**Table of formation energy, density and mean nearest-neighbour distance for crystals that contain lanthanum**

I calculated the formation energy, density and mean nearest-neighbour distance for 9 crystals that contain lanthanum with PBEsol, using GPAW, and list the results below.

```
crystal,structure,formation energy (eV/atom),density (g/cm³),mean nearest-neighbour distance (Å)
NaLaHf2O6,P4/mmm,-3.2520,7.504,2.199
LaAl2BiO6,P4_2/mcm,-2.7479,7.651,2.020
CaLa2FeO6,R-3,-2.7363,6.151,2.025
LaAlO3,P-6m2,-2.7197,4.319,2.091
La2AsN,Fd-3m,-1.3057,6.682,2.773
LaMoP3,Ama2,-0.4105,4.660,2.444
La2Be3Sb4,P-6m2,-0.2601,5.119,2.560
NaLaSi4,Pmmm,-0.2575,3.652,2.608
LaYB6C6,R3m,-0.0772,4.476,1.665
```

Crystals with a higher density mostly have a lower formation energy. The tendency does not hold for La2Be3Sb4 and LaAlO3. Although La2Be3Sb4 has the higher density, 5.119 g/cm³ compared with 4.319 g/cm³, its formation energy of −0.2601 eV/atom is higher than the −2.7197 eV/atom of LaAlO3.